The table lists the calculated minimum direct gap, surface energy and ionisation energy of 15 films with (11-20) faces that contain selenium, obtained at the PBEsol level with VASP 6.6.1.

```
crystal             crystal structure    film  minimum direct gap (eV)  surface energy (J/m²)  ionisation energy (eV)
MgZn2Se3(11-20)                  P3m1   4.1 Å                    2.479                   0.35                   5.922
ZnAlAsSe(11-20)                   R3m   4.0 Å                    2.451                   0.51                   5.758
Sc2SeSO(11-20)                 P6_3mc   3.6 Å                    1.936                   0.73                   5.936
Zn2Cd2SeS3(11-20)                 R3m  10.0 Å                    1.690                   0.40                   5.848
ZnCdTeSe(11-20)                  P3m1   8.6 Å                    1.684                   0.29                   5.569
Pb5TeSe4(11-20)                  R-3m   4.4 Å                    1.487                   0.27                   4.802
CdPbTeSe(11-20)                  P3m1  11.6 Å                    1.425                   0.18                   4.838
ZnCd2Te2Se(11-20)                P3m1   8.8 Å                    1.403                   0.28                   5.376
MgSnPbSe3(11-20)                 P3m1   8.3 Å                    1.347                   0.36                   4.774
Mg3ZnSe4(11-20)                  R-3m   7.6 Å                    1.245                   0.62                   5.149
YInTeSe(11-20)                    R3m   8.4 Å                    1.177                   0.55                   4.153
AlInSe3(11-20)                    R3c  10.0 Å                    0.856                   0.39                   5.786
SnPb4TeSe4(11-20)                 R3m   8.7 Å                    0.796                   0.35                   4.586
Ge3TeSeS(11-20)                  P3m1   5.9 Å                    0.561                   0.41                   4.665
Cd2Pb3Te4Se(11-20)               R-3m   6.6 Å                    0.309                   0.43                   4.641
```

The ionisation energy ranged from 4.153 eV for YInTeSe(11-20) to 5.936 eV for Sc2SeSO(11-20). Crystals with a larger minimum direct gap mostly had a higher ionisation energy as well. A counterexample came from Pb5TeSe4(11-20) and AlInSe3(11-20): with 1.487 eV the minimum direct gap of Pb5TeSe4(11-20) was larger than the 0.856 eV of AlInSe3(11-20), but its ionisation energy of 4.802 eV was lower than 5.786 eV. The 8 crystals that contain tellurium had a mean ionisation energy of 4.829 eV, the rest one of 5.596 eV.